### Minimum optical phonon frequency, volume per atom and shear modulus in a set of crystals of space group Pmm2 that contain arsenic

The minimum optical phonon frequency, volume per atom and shear modulus tabulated here were calculated for 11 crystals of space group Pmm2 that contain arsenic. The calculations used MACE-MPA-0 and were run in MACE 0.3.16.

| crystal | min. optical phonon at Γ (cm⁻¹) | volume per atom (Å³) | shear modulus (GPa) |
|---|---|---|---|
| AlInSbAs | 59 | 29.435 | 23 |
| In3As2P | 39 | 28.593 | 23 |
| AlGaSbAs | 70 | 26.540 | 28 |
| InBSbAs | 61 | 22.815 | 13 |
| Al2GaBAs4 | 73 | 21.062 | 34 |
| Al8AsP7 | 91 | 20.970 | 44 |
| AlBSbAs | 85 | 20.407 | 29 |
| Zn3AsP | 43 | 19.832 | 22 |
| Al3BAs2P2 | 88 | 19.673 | 40 |
| Al3B3AsP5 | 76 | 16.192 | 41 |
| Ni4BiAs3 | 41 | 15.794 | 39 |

There is a general tendency for the shear modulus to be higher where the minimum optical phonon frequency is higher, although the pattern is not strict. An exception is AlGaSbAs compared with Ni4BiAs3: although the minimum optical phonon frequency of AlGaSbAs is higher (70 cm⁻¹ against 41 cm⁻¹), its shear modulus is lower (28 GPa against 39 GPa). In the same way, although the minimum optical phonon frequency of InBSbAs (61 cm⁻¹) is higher than that of In3As2P (39 cm⁻¹), the shear modulus of InBSbAs (13 GPa) is lower than that of In3As2P (23 GPa). The 3 crystals that contain indium have a mean shear modulus of 20 GPa, against 35 GPa for the rest.